# Calculated density of states near the Fermi level and formation energy for crystals that contain germanium

I ran PBE calculations in Quantum ESPRESSO for 20 crystals that contain germanium, and the table collects their density of states near the Fermi level and formation energy. I took the mean atomic mass straight from the formula, not from the calculations.

| crystal | DOS within 0.2 eV of the Fermi level (states/eV per atom) | mean atomic mass (u) | formation energy (eV/atom) |
|---|---|---|---|
| Ni2Pt4Ge3 (Amm2) | 0.29 | 123.96 | −0.35 |
| SiGe3Pb2 (P3m1) | 0.16 | 110.06 | 0.28 |
| Zn6SiGeO2 (Imm2) | 0.21 | 52.50 | −0.21 |
| CaNi2Ge2 (I4/mmm) | 0.63 | 60.54 | −0.54 |
| SiGe (NiAs type) | 0.37 | 50.36 | 0.35 |
| Nb2VSi5Ge (I4mm) | 0.35 | 49.98 | −0.38 |
| Ga2Ge2Te5 (Cm) | 0.31 | 102.52 | −0.10 |
| NiPd2MoGe2 (P-4m2) | 1.03 | 85.46 | −0.15 |
| Mn3CrGe4 (R3) | 0.72 | 63.42 | −0.08 |
| ScTaGe4 (F222) | 0.37 | 86.07 | −0.34 |
| Ti3Ir3Si2Ge (P-6) | 0.73 | 94.34 | −0.89 |
| Pd2SiGe (Pmma) | 0.26 | 78.39 | −0.42 |
| NbGaGeC (R3m) | 0.43 | 61.82 | 0.26 |
| Ga3Ge (P6_3/mmc) | 0.48 | 70.45 | 0.10 |
| Ti2VSi5Ge (I4mm) | 0.68 | 39.97 | −0.33 |
| VFeCoGe (F-43m) | 0.50 | 59.59 | −0.22 |
| Pd6SiGe2 (P3) | 0.22 | 90.21 | −0.57 |
| Si4Ge3C3 (Imm2) | 0.20 | 36.63 | 0.64 |
| Cu2GeAsP (P4mm) | 0.36 | 61.12 | 0.15 |
| Ta2ZnGe (Pmmm) | 0.48 | 124.98 | 0.03 |

Density of states near the Fermi level ranges from 0.16 states/eV per atom for SiGe3Pb2 up to 1.03 states/eV per atom for NiPd2MoGe2. Knowing the formation energy of a crystal here tells you little about its density of states near the Fermi level. Averaged over the 3 crystals that contain nickel, the density of states near the Fermi level is 0.65 states/eV per atom, against 0.40 states/eV per atom for the rest.